# Crystals that contain nitrogen: density and volume per atom

The table lists the density and volume per atom of 6 crystals that contain nitrogen, calculated with PBEsol+D4 in VASP. Only the formula is needed for the mean atomic mass, so it does not depend on the calculations.

```
crystal    structure  density (g/cm³)  volume per atom (Å³)  mean atomic mass (u)
TaN        CsCl type            16.17                 10.01                 97.48
GaN      zinc blende             6.24                 11.15                 41.87
AlN      zinc blende             3.29                 10.35                 20.49
AlN        rock salt             4.18                  8.15                 20.49
BN       zinc blende             3.54                  5.82                 12.41
BN               R3m             2.38                  8.65                 12.41
```

In most cases, a crystal with a higher density also has a higher mean atomic mass. The tendency does not hold for BN (zinc blende) and AlN (zinc blende): BN (zinc blende) has the higher density, 3.54 g/cm³ against 3.29 g/cm³, but a lower mean atomic mass, 12.41 u against 20.49 u. For AlN (zinc blende), the mean atomic mass is higher than for BN (zinc blende), yet the density is lower. This comes from the room each atom takes up, 10.35 Å³ against 5.82 Å³. With density equal to mean atomic mass over volume per atom, the volume wins. The series BN (zinc blende) 3.54 g/cm³, AlN (zinc blende) 3.29 g/cm³, GaN 6.24 g/cm³ replaces one element by the next in its group, yet the density rises at some steps and falls at others.